## Table of density and mean nearest-neighbour distance for crystals that contain germanium

We have now calculated the density and mean nearest-neighbour distance for 9 crystals that contain germanium, using PBE in the unnamed plane-wave code, and the results are collected in the table.

```
crystal      structure  density (g/cm³)  mean nearest-neighbour distance (Å)
Ge2Te6C           C222            4.191                               2.4251
GeTe               R3m            5.903                               2.8511
Mg2CoGeO4          R3m            4.824                               2.1572
SiGeO4              C2            2.826                               1.6578
GeSn2Te3         P-3m1            6.179                               3.1184
SiGe3Sn6Pb2         C2            5.785                               2.7163
Pt2SiGe           P2_1           12.060                               2.4581
Ti2Ge2TeO         P4mm            6.277                               2.5625
CdNi3Ge4Se8         Pm            5.339                               2.4097
```

Pt2SiGe comes out on top for density with 12.060 g/cm³, while SiGeO4 sits at the bottom with 2.826 g/cm³. On the whole, the mean nearest-neighbour distance follows the density upward, although some crystals may not fit the trend. Compare Pt2SiGe with GeTe. The density is higher for Pt2SiGe (12.060 g/cm³ against 5.903 g/cm³), but the mean nearest-neighbour distance of Pt2SiGe is smaller (2.4581 Å against 2.8511 Å).